The table below lists the mean nearest-neighbour distance and maximum zone-centre phonon frequency without LO shift of 14 crystals that contain nitrogen, which I calculated with SevenNet-0 in SevenNet.

| crystal | structure | mean nearest-neighbour distance (Å) | max. phonon at Γ, no LO shift (cm⁻¹) |
|---|---|---|---|
| Hf2SiN4 | P-3m1 | 1.8901 | 1082.6 |
| Al3Ga4InN8 | Cm | 1.9416 | 720.0 |
| In5BN6 | P3m1 | 2.0280 | 1143.0 |
| NbMo2N3 | P-6 | 2.0386 | 577.2 |
| ScAlIn2N4 | P3m1 | 2.0575 | 658.5 |
| Cr2RuMoN4 | Pmm2 | 2.0634 | 561.2 |
| NbCrMoN3 | Imm2 | 2.0799 | 549.5 |
| ZrW2N3 | I4/mmm | 2.0823 | 638.9 |
| ZrTaVN3 | P-6 | 2.1373 | 578.9 |
| HfMo2N3 | Immm | 2.1462 | 542.0 |
| RbVCuN2 | P-4m2 | 2.1603 | 376.2 |
| Ti2Nb3C2N3 | Amm2 | 2.2130 | 574.9 |
| ZrHf3N4 | Cmmm | 2.2612 | 489.9 |
| YScInN3 | Imm2 | 2.3169 | 515.1 |

Of the crystals in the table, YScInN3 has the largest mean nearest-neighbour distance (2.3169 Å) and Hf2SiN4 the smallest (1.8901 Å). As a rough rule, the larger the mean nearest-neighbour distance, the lower the maximum zone-centre phonon frequency without LO shift, with some exceptions.

I would point to ZrTaVN3 and Cr2RuMoN4 as a case that goes against this. Although ZrTaVN3 has the larger mean nearest-neighbour distance (2.1373 Å, compared with 2.0634 Å), its maximum zone-centre phonon frequency without LO shift (578.9 cm⁻¹) is higher than that of Cr2RuMoN4 (561.2 cm⁻¹). Here is another case that does not fit. Compared with NbMo2N3, ZrW2N3 has the larger mean nearest-neighbour distance, 2.0823 Å against 2.0386 Å, and still its maximum zone-centre phonon frequency without LO shift is higher: 638.9 cm⁻¹ as opposed to 577.2 cm⁻¹. In5BN6 and NbMo2N3 have nearly the same mean nearest-neighbour distance (2.0280 Å and 2.0386 Å), but their maximum zone-centre phonon frequency without LO shift differs clearly: 1143.0 cm⁻¹ against 577.2 cm⁻¹.